# Crystals of space group I-4m2: densities of states near the Fermi level

We calculated the densities of states near the Fermi level for 6 crystals of space group I-4m2, using BLYP in VASP 6.6.1, and collected the results in the table that follows. All crystal structures had been relaxed with PBE before these calculations were run. The mean atomic mass is just the formula worked out, not something the calculations produce.

```
crystal  mean atomic mass (u)  DOS within 0.2 eV of the Fermi level (states/eV per atom)
NbSi4C5                 26.53                                                      0.340
TiNbO4                  34.13                                                      0.601
NbVO4                   34.64                                                      0.484
NbMoO4                  42.14                                                      0.373
TaNbO4                  56.31                                                      0.256
NbWO4                   56.79                                                      0.250
```

Looking across the table, a higher mean atomic mass tends to come with a lower density of states near the Fermi level. An exception is NbVO4: its mean atomic mass is higher than that of NbSi4C5 (34.64 u against 26.53 u), yet its density of states near the Fermi level is higher (0.484 states/eV per atom against 0.340 states/eV per atom). Of all the crystals here, the density of states near the Fermi level is highest for TiNbO4 (0.601 states/eV per atom) and lowest for NbWO4 (0.250 states/eV per atom).